**Table of formation energy, mean nearest-neighbour distance, density and band gap for crystals that contain fluorine**

The table lists the formation energy, mean nearest-neighbour distance, density and band gap of 11 crystals that contain fluorine, calculated with r2SCAN in GPAW 26.7.0.

| crystal | formation energy (eV/atom) | mean nearest-neighbour distance (Å) | density (g/cm³) | band gap (eV) |
|---|---|---|---|---|
| CuF (zinc blende) | −0.92 | 2.079 | 4.95 | 0.000 |
| SrMnSbF (P4/nmm) | −2.06 | 2.629 | 5.30 | 0.871 |
| Sr2AsF (P4/mmm) | −2.38 | 2.701 | 4.27 | 0.398 |
| Na3ScCl4F2 (I4/mmm) | −2.53 | 2.348 | 1.63 | 4.771 |
| Cs2SiF6 (Fm-3m) | −3.39 | 2.037 | 3.87 | 8.115 |
| K2AlF5 (P4/mmm) | −3.50 | 2.055 | 2.59 | 7.447 |
| CsSrF3 (cubic perovskite) | −3.67 | 2.586 | 4.23 | 7.133 |
| NaScF4 (R-3m) | −3.81 | 2.124 | 3.31 | 6.900 |
| CaF2 (Pmc2_1) | −4.02 | 2.266 | 3.06 | 7.039 |
| BaF2 (fluorite) | −4.15 | 2.690 | 4.86 | 7.336 |
| CaF2 (Pnma) | −4.19 | 2.315 | 3.51 | 8.670 |

The largest band gap in the table belongs to CaF2 (Pnma), at 8.670 eV, and the smallest to CuF, at 0.000 eV. The band gap tends to fall as the formation energy rises across the table. An exception appears when Cs2SiF6 is compared with CaF2 (Pmc2_1). With a formation energy of −3.39 eV/atom against −4.02 eV/atom, Cs2SiF6 has the higher formation energy, while its band gap (8.115 eV) is larger than that of CaF2 (Pmc2_1) (7.039 eV).